Crystals that contain magnesium compared by maximum zone-centre phonon frequency without LO shift and band gap

The table lists the maximum zone-centre phonon frequency without LO shift and band gap of 19 crystals that contain magnesium, calculated with PBEsol in VASP. Unlike the other columns, the mean atomic mass follows directly from the formula.

```
crystal	structure	mean atomic mass (u)	max. phonon at Γ, no LO shift (cm⁻¹)	band gap (eV)
MgInBi	P4/nmm	116	206	0.0
MgIr2Si	Heusler	109	381	0.0
MgGeBiN	P3m1	80	622	0.0
MgTe	P4_2/mnm	76	274	2.3
MgZr3	Pm-3n	74	262	0.0
Mg3Cd3As4	P-42m	71	307	0.0
MgZn2Ag	Heusler	66	247	0.0
Mg4CdPdAs4	Pm	62	290	0.0
MgSn2S3	Immm	60	246	0.0
MgTiBi2O6	R-3	59	686	2.5
MgSnSeC	R3m	58	641	0.0
Mg3Sb2P4	P-43m	49	310	0.0
MgInHC	P4/mmm	38	891	0.0
Mg6WSeO12	R-3	30	842	2.8
RbLiMgF4	P4/mmm	28	560	5.5
Na2MgGeO4	Pmm2	26	621	0.3
Mg3ZnO4	Pmm2	25	549	1.8
CaMgO4	P2_1/c	21	896	3.4
MgAl3B8	Pmmm	16	964	0.0
```

The highest maximum zone-centre phonon frequency without LO shift belongs to MgAl3B8, the lowest to MgInBi. Mean atomic mass and maximum zone-centre phonon frequency without LO shift mostly move in opposite directions here. MgIr2Si runs against this: its mean atomic mass is higher than that of MgSn2S3 (109 u against 60 u), but its maximum zone-centre phonon frequency without LO shift is higher (381 cm⁻¹ against 246 cm⁻¹). The maximum zone-centre phonon frequency without LO shift of MgSn2S3 is 246 cm⁻¹, that of MgTiBi2O6 686 cm⁻¹, although their mean atomic mass is nearly the same (60 u against 59 u). The maximum zone-centre phonon frequency without LO shift averages 719 cm⁻¹ over the 5 crystals that contain oxygen and 443 cm⁻¹ over all others.